## Films that contain magnesium: calculated ionisation energy and band gap

We calculated the ionisation energy and band gap of 8 films that contain magnesium with PBE+D3(BJ) in VASP 6.6.1. The results are collected in the table below. All structures had first been relaxed with PBE. The properties were then calculated with another method.

| crystal | crystal structure | film | ionisation energy (eV) | band gap (eV) |
|---|---|---|---|---|
| MgSiO3(100) | C2/m | 10.4 Å | 6.507 | 3.046 |
| SrMgF4(010) | Cmc2_1 | 22.1 Å | 7.926 | 6.313 |
| BaMgAg2O4(001) | – | 9 Å, Mg at the surface | 5.089 | 0.553 |
| MgZn2O3(11-20) | P3m1 | 6.5 Å | 5.709 | 1.811 |
| MgZnO2(11-20) | R-3m | 6.1 Å | 4.913 | 1.021 |
| MgO(110) | rock salt | 16.5 Å | 4.656 | 2.099 |
| MgCdS2(11-20) | P3m1 | 6.2 Å | 6.200 | 2.556 |
| MgCdSe2(11-20) | P3m1 | 8.6 Å | 6.068 | 2.060 |

The table shows a tendency for the ionisation energy to increase with the band gap. Some crystals do not fit this tendency. MgO(110) and BaMgAg2O4(001) do not follow this tendency. MgO(110) has the larger band gap (2.099 eV against 0.553 eV), but its ionisation energy is lower (4.656 eV against 5.089 eV).

Of all crystals in the table, SrMgF4(010) has the largest band gap and BaMgAg2O4(001) the smallest. Split the table in two groups. The 5 crystals that contain oxygen have a mean band gap of 1.706 eV, and all others have a mean of 3.643 eV.